Mean nearest-neighbour distance and formation energy of crystals that contain titanium

The table below collects the mean nearest-neighbour distance and formation energy for 10 crystals that contain titanium, computed with PBEsol in VASP 6.6.1. Keep in mind that the mean atomic mass is not an output of the calculations, because the formula fixes it.

```
crystal         structure  mean atomic mass (u)  mean nearest-neighbour distance (Å)  formation energy (eV/atom)
Ti2Zn5Ir           I4/mmm                  76.9                               2.6531                     -0.2668
Ti2Nb2CoRu3          Fmmm                  80.5                               2.6595                     -0.3934
TiNbMo2Si4           Pmm2                  55.6                               2.5880                     -0.4041
TiRuSb       half-Heusler                  90.2                               2.6347                     -0.4418
HfTiGe2              Amm2                  92.9                               2.6369                     -0.5300
TiNiSi2            Pmn2_1                  40.7                               2.3988                     -0.6388
TiCrN2              P-3m1                  32.0                               2.0584                     -1.2308
ZrTi3S8                Cm                  40.9                               2.3350                     -1.2483
Ti2MoN3             P-3m1                  39.0                               2.1042                     -1.4244
ZrTi4N5              R-3m                  35.3                               2.1258                     -1.9242
```

Of all the crystals here, Ti2Nb2CoRu3 gives the largest mean nearest-neighbour distance, 2.6595 Å, and TiCrN2 the smallest mean nearest-neighbour distance, 2.0584 Å. On the whole, mean nearest-neighbour distance and mean atomic mass go up together, in the sense that crystals whose mean nearest-neighbour distance is larger mostly have a higher mean atomic mass. One exception is Ti2Zn5Ir against TiRuSb: Ti2Zn5Ir has the larger mean nearest-neighbour distance (2.6531 Å against 2.6347 Å), yet its mean atomic mass is lower, 76.9 u against 90.2 u. Next, Ti2Nb2CoRu3 and HfTiGe2 give us one more exception. Even though Ti2Nb2CoRu3 has the larger mean nearest-neighbour distance (2.6595 Å, compared with 2.6369 Å for HfTiGe2), the mean atomic mass of Ti2Nb2CoRu3 is lower, at 80.5 u against 92.9 u.